The table below lists the calculated Grüneisen parameter, elastic constant C33, electronic permittivity and static permittivity of 6 crystals that contain sulfur. All values were obtained with PBEsol in VASP.

| crystal | structure | Grüneisen parameter at 300 K | C33 (GPa) | electronic relative permittivity | static relative permittivity |
|---|---|---|---|---|---|
| CuBS2 | I-42d | 1.150 | 180.29 | 8.553 | 10 |
| AlCuS2 | I-42d | 0.844 | 123.21 | 6.837 | 9 |
| SiS2 | P3_221 | 0.733 | 112.47 | 6.264 | 9 |
| CdZnS2 | P3m1 | 0.602 | 127.37 | 6.180 | 9 |
| AlPS4 | I-4 | 0.548 | 40.77 | 5.456 | 8 |
| CsLuS2 | R-3m | 1.379 | 100.70 | 5.418 | 13 |

- Broadly speaking, elastic constant C33 and electronic permittivity increase together in this table.
- The trend fails for CdZnS2 against AlCuS2: CdZnS2 leads in elastic constant C33 (127.37 GPa against 123.21 GPa), but its electronic permittivity is lower (6.180 against 6.837).
- The elastic constant C33 ranges from 40.77 GPa for AlPS4 to 180.29 GPa for CuBS2.